Table of band gap and mean nearest-neighbour distance for crystals that contain nitrogen

The band gap and mean nearest-neighbour distance given here for 11 crystals that contain nitrogen were calculated, with LDA as the method and CP2K as the code. The mean atomic mass is listed for reference and follows from the formula, not from any calculation.

```
crystal     structure  band gap (eV)  mean atomic mass (u)  mean nearest-neighbour distance (Å)
BN              P-6m2           4.24                  12.4                                 1.44
Al5BP3N3           Cm           0.00                  23.4                                 1.93
ScAlN2         Pca2_1           1.15                  25.0                                 1.92
Si3Ge2SnN8         C2           2.81                  32.9                                 1.76
ZrTi2N3          C2/m           0.00                  38.2                                 2.11
InAlN2          P-4m2           1.29                  42.5                                 1.96
Zr3N4           I-43d           1.38                  47.1                                 2.05
Y2GaN3           P3m1           1.04                  48.3                                 2.08
Ga3In2N5          R3m           0.27                  50.9                                 1.98
Ti4ZnPbN2       P-6m2           0.00                  61.5                                 2.26
InN          wurtzite           0.00                  64.4                                 2.15
```

The mean nearest-neighbour distance and the mean atomic mass broadly follow each other in this table: where one is larger, the other is mostly higher. Against the tendency, the mean atomic mass of ZrTi2N3 is lower than that of Ga3In2N5 (38.2 u against 50.9 u), even though ZrTi2N3 has the larger mean nearest-neighbour distance (2.11 Å against 1.98 Å). The largest mean nearest-neighbour distance belongs to Ti4ZnPbN2, at 2.26 Å. The smallest belongs to BN, at 1.44 Å.